# Crystals with the hcp structure: volume per atom and Debye temperature

The table lists 15 crystals with the hcp structure with their volume per atom and Debye temperature. All values were calculated with MACE-MPA-0 in MACE.

| crystal | volume per atom (Å³) | elastic Debye temperature (K) |
|---|---|---|
| Sn | 27.47 | 90.6 |
| Co | 10.87 | 481.9 |
| Ru | 13.86 | 580.2 |
| Zn | 15.18 | 237.6 |
| Li | 19.96 | 387.0 |
| Ag | 18.02 | 212.3 |
| Sc | 24.32 | 345.5 |
| Tc | 14.67 | 384.3 |
| Ni | 10.90 | 460.0 |
| Hf | 22.42 | 230.9 |
| Mg | 22.76 | 381.5 |
| Be | 7.76 | 1376.3 |
| Cu | 12.04 | 335.0 |
| Os | 14.24 | 496.3 |
| Au | 18.09 | 145.2 |

Be has the highest Debye temperature, with 1376.3 K. Sn has the lowest, with 90.6 K. The volume per atom and the Debye temperature tend to move in opposite directions. Where the volume per atom is larger, the Debye temperature is mostly lower. Against the trend, the Debye temperature of Li is higher than that of Cu, at 387.0 K against 335.0 K. This holds although the volume per atom of Li is larger, at 19.96 Å³ against 12.04 Å³.